Table of Fermi velocity and density of states near the Fermi level for crystals that contain tungsten

We calculated the Fermi velocity and density of states near the Fermi level of 6 crystals that contain tungsten with optB88-vdW. The calculations were run in VASP, and the results are collected in the table below. The crystal structures were relaxed beforehand with r2SCAN, a different method from the one used for the values here.

```
crystal        mean Fermi velocity (×10⁵ m/s)  DOS within 0.2 eV of the Fermi level (states/eV per atom)
TaW (Cmme)                              5.841                                                        0.7
W2SiGe (Cmmm)                           6.458                                                        0.7
TaW (R-3m)                              4.943                                                        1.1
NbW (R-3m)                              4.872                                                        1.2
TiW (R-3m)                              3.775                                                        1.5
TiCu2W (P4mm)                           2.175                                                        1.1
```

Of the crystals listed, W2SiGe has the highest Fermi velocity, at 6.458 ×10⁵ m/s, and TiCu2W has the lowest Fermi velocity, at 2.175 ×10⁵ m/s. The Fermi velocity and the density of states near the Fermi level tend to run in opposite directions here. Where the Fermi velocity is higher, the density of states near the Fermi level is mostly lower. One exception is NbW. Its Fermi velocity is higher than that of TiCu2W (4.872 ×10⁵ m/s against 2.175 ×10⁵ m/s), yet its density of states near the Fermi level is higher (1.2 states/eV per atom against 1.1 states/eV per atom).